Values of band gap and electron affinity for films that contain carbon

This table covers 15 films that contain carbon. For each it gives band gap and electron affinity, as calculated with PBE using CP2K 2026.2. The structures were not relaxed with the method used here. They were relaxed with PBEsol first.

| crystal | crystal structure | film | band gap (eV) | electron affinity (eV) |
|---|---|---|---|---|
| BaCO3(100) | C2/m | 6.7 Å | 3.92 | 1.5 |
| Al2CS(11-20) | P3m1 | 8.6 Å | 1.35 | 3.4 |
| Si5C(100) | Imm2 | 3.5 Å | 0.89 | 4.3 |
| Si2Ge2SnC(100) | Imm2 | 3.6 Å | 0.80 | 3.9 |
| VAlC2(11-20) | R3m | 9.8 Å | 0.77 | 3.8 |
| Y4TeSeC2(11-20) | – | 7 Å, Te at the surface | 0.70 | 2.9 |
| GeSn3C2(11-20) | P3m1 | 3.8 Å | 0.63 | 4.2 |
| Zr4As4C(100) | I4/mmm | 4.6 Å | 0.55 | 3.8 |
| VGaC2(11-20) | P6_3mc | 8.2 Å | 0.54 | 3.9 |
| TaSi3C4(11-20) | P3m1 | 6.3 Å | 0.52 | 4.0 |
| SiGe2C(11-20) | P3m1 | 3.5 Å | 0.45 | 4.5 |
| Si2Ge5C(11-20) | P3m1 | 7.5 Å | 0.37 | 4.2 |
| HfC(110) | zinc blende | 7.1 Å | 0.36 | 3.0 |
| Sc2CO(11-20) | P-6m2 | 5.7 Å | 0.34 | 2.5 |
| TaPC2(11-20) | R3m | 6.1 Å | 0.15 | 3.8 |

In this table, the electron affinity does not clearly track the band gap. The 5 crystals that contain silicon have a mean electron affinity of 4.2 eV. The rest average 3.3 eV.